For 7 films that contain titanium, I ran LDA calculations in CP2K and collected the electron affinity and band gap in the table below. Before these calculations, the structures had been relaxed with PBEsol.

<table>
<tr><th>crystal</th><th>crystal structure</th><th>film</th><th>electron affinity (eV)</th><th>band gap (eV)</th></tr>
<tr><td>ZrTiPb2O6(010)</td><td>Amm2</td><td>12.0 Å</td><td>3.533</td><td>2.3</td></tr>
<tr><td>La2MgTiO6(010)</td><td>P2_1/c</td><td>5.6 Å</td><td>2.292</td><td>3.2</td></tr>
<tr><td>KLaTi2O6(100)</td><td>I-42m</td><td>5.5 Å</td><td>2.284</td><td>3.0</td></tr>
<tr><td>TiSiN2O(010)</td><td>Cc</td><td>5.8 Å</td><td>3.623</td><td>1.9</td></tr>
<tr><td>TiO2(010)</td><td>P2_1/c</td><td>7.3 Å</td><td>4.212</td><td>1.8</td></tr>
<tr><td>TiGeO4(100)</td><td>Cmmm</td><td>12.8 Å</td><td>6.480</td><td>1.4</td></tr>
<tr><td>KLaTiO4(100)</td><td>P4/nmm</td><td>7.6 Å</td><td>2.007</td><td>2.9</td></tr>
</table>

There is a tendency for the band gap to be smaller where the electron affinity is larger. La2MgTiO6(010) and KLaTiO4(100) go against this: the electron affinity of La2MgTiO6(010) is larger (2.292 eV against 2.007 eV), yet its band gap is larger (3.2 eV against 2.9 eV).

Split the table into the 3 crystals that contain lanthanum and the others: the mean band gap is 3.0 eV for the first group and 1.8 eV for the second. The extremes of the band gap are La2MgTiO6(010) at 3.2 eV and TiGeO4(100) at 1.4 eV.